# Crystals that contain cobalt, formation energy, elastic constant C11 and elastic constant C44

I calculated the formation energy, elastic constant C11 and elastic constant C44 of 18 crystals that contain cobalt with MACE-MPA-0 in MACE, and the table below lists the results.

| crystal | formation energy (eV/atom) | C11 (GPa) | C44 (GPa) |
|---|---|---|---|
| FeCo2Pt3 (P4/mmm) | −0.13 | 402.9 | 128.10 |
| Co3AgW2 (R-3m) | 0.45 | 382.4 | 89.99 |
| Al2CoRu (I4/mmm) | −0.64 | 359.5 | 128.71 |
| Al6Co5Rh (P4/mmm) | −0.68 | 313.4 | 132.33 |
| TiCo6SiGe5 (P6mm) | −0.31 | 303.6 | 79.67 |
| Co5Pd3 (P-6m2) | 0.08 | 292.7 | 50.55 |
| Fe2CoNi8Pd (P4/mmm) | −0.03 | 285.2 | 129.05 |
| Nb3Co3SiGe2 (P-6) | −0.48 | 257.8 | 132.12 |
| Co7Ag2Sn3 (P3m1) | 0.17 | 216.6 | 21.60 |
| CoNiPtSi6 (P3m1) | −0.41 | 210.4 | 35.72 |
| ZrCoMoSi2 (I-4m2) | −0.49 | 196.8 | 57.29 |
| CoNiRu2Si8 (R3m) | −0.36 | 191.2 | 38.51 |
| GaCo2Pt2Ge (P-6m2) | −0.23 | 181.0 | 19.20 |
| TiAlCoAg (P4mm) | −0.29 | 174.0 | 68.32 |
| Lu4CoNiPt2Sb4 (R3m) | −0.98 | 173.7 | 53.91 |
| Co3Ag5PdSn3 (P3m1) | 0.10 | 145.1 | 11.70 |
| HfBe2Co (Heusler) | −0.12 | 106.0 | 70.26 |
| La7Co3 (P6_3mc) | −0.13 | 63.7 | 14.30 |

On the whole, the elastic constant C44 is higher where the elastic constant C11 is higher. Co7Ag2Sn3 does not fit this: its elastic constant C11 is higher than that of HfBe2Co (216.6 GPa against 106.0 GPa), yet its elastic constant C44 is lower (21.60 GPa against 70.26 GPa). The highest elastic constant C11 here belongs to FeCo2Pt3, at 402.9 GPa. At the other end is La7Co3, with 63.7 GPa.